## Distance to the site's neighbours, substitution energy, density of states near the Fermi level and change in volume per atom of point defects in crystals that contain nitrogen

r2SCAN calculations in the unnamed plane-wave code supplied the distance to the site's neighbours, substitution energy, density of states near the Fermi level and change in volume per atom of the 12 point defects in crystals that contain nitrogen in the following table.

| crystal | crystal structure | defect | mean distance to neighbours (Å) | substitution energy (eV) | DOS within 0.4 eV of the Fermi level (states/eV per atom) | change in volume (%) |
|---|---|---|---|---|---|---|
| Zr3CN | R3c | O-doped, cell of 30 atoms | 2.3199 | -4.1 | 0.5 | -0.6 |
| Sc3HfN4 | Pm-3m | C-doped, cell of 32 atoms | 2.2481 | 2.4 | 0.1 | 0.7 |
| ZrHfN | Pmn2_1 | C-doped, cell of 24 atoms | 2.2769 | 1.8 | 0.4 | 0.9 |
| HfN | rock salt | Au-doped, cell of 54 atoms | 2.4474 | 6.0 | 0.3 | 0.9 |
| HfTi2CN2 | Imm2 | Nb-doped, cell of 30 atoms | 2.2205 | 1.2 | 0.3 | 0.8 |
| Nb4CN2 | I-4m2 | O-doped, cell of 35 atoms | 2.2715 | -1.2 | 0.4 | 0.0 |
| HfTiNbN3 | Imm2 | As-doped, cell of 30 atoms | 2.4628 | 4.9 | 0.4 | 5.0 |
| NbN | WC type | Cd-doped, cell of 36 atoms | 2.3764 | 5.3 | 0.2 | 0.9 |
| Zr6CN3 | R3 | F-doped, cell of 30 atoms | 2.4019 | -0.6 | 0.5 | 0.8 |
| TaNbN2 | P-6 | C-doped, cell of 36 atoms | 2.1450 | 1.5 | 0.1 | 0.3 |
| HfTi4N5 | R-3m | Na-doped, cell of 40 atoms | 2.2602 | 1.5 | 0.4 | -0.5 |
| Al2PN | C222 | Se-doped, +0.8% biaxial strain in the (110) plane, cell of 32 atoms | 2.4214 | -0.4 | 0.1 | 0.2 |

The substitution energy ranges from -4.1 eV for O-doped Zr3CN to 6.0 eV for Au-doped HfN. The change in volume per atom and the substitution energy broadly go together: crystals whose change in volume per atom is larger mostly have a higher substitution energy. An exception is F-doped Zr6CN3: its change in volume per atom is larger than that of Na-doped HfTi4N5 (0.8 % against -0.5 %), yet its substitution energy is lower (-0.6 eV against 1.5 eV). Averaged over the 4 crystals that contain carbon, the substitution energy is -1.2 eV, against 2.9 eV for the others. All defects are taken as neutral, with energies given for exchange of atoms with the pure elements.